The table below gives the net spin moment per atom and density of states near the Fermi level of 7 films that contain nickel, all calculated with PBE in SIESTA. Before these calculations, the structures were relaxed with PBEsol, a different method.

| crystal | crystal structure | film | net moment per atom (μB) | DOS within 0.2 eV of the Fermi level (states/eV per atom) |
|---|---|---|---|---|
| NiAg(110) | CsCl type | 8.5 Å | 0.20 | 1.40 |
| Ni2Pt(001) | Immm | 7.7 Å | 0.61 | 1.66 |
| FeNi3(111) | Cu3Au type | 8.1 Å | 1.21 | 0.80 |
| FeNi(101) | P4/mmm | 8.1 Å | 1.69 | 0.84 |
| TiNi2W(110) | P4/mmm | 7.5 Å | 0.00 | 1.17 |
| MnFe2Ni3(001) | P2/m | 18.2 Å | 1.64 | 0.89 |
| FeNi2Pd2Pt(100) | C2 | 4.3 Å | 0.92 | 1.12 |

- The density of states near the Fermi level is highest for Ni2Pt(001) (1.66 states/eV per atom) and lowest for FeNi3(111) (0.80 states/eV per atom).
- In most cases, the crystal with the higher density of states near the Fermi level has the smaller net spin moment per atom.
- Not every pair follows the tendency. Ni2Pt(001) has a higher density of states near the Fermi level than TiNi2W(110) (1.66 states/eV per atom against 1.17 states/eV per atom), yet its net spin moment per atom of 0.61 μB is larger than the 0.00 μB of TiNi2W(110).
- Of the crystals, 4 contain iron. Their mean density of states near the Fermi level is 0.91 states/eV per atom, that of the others 1.41 states/eV per atom.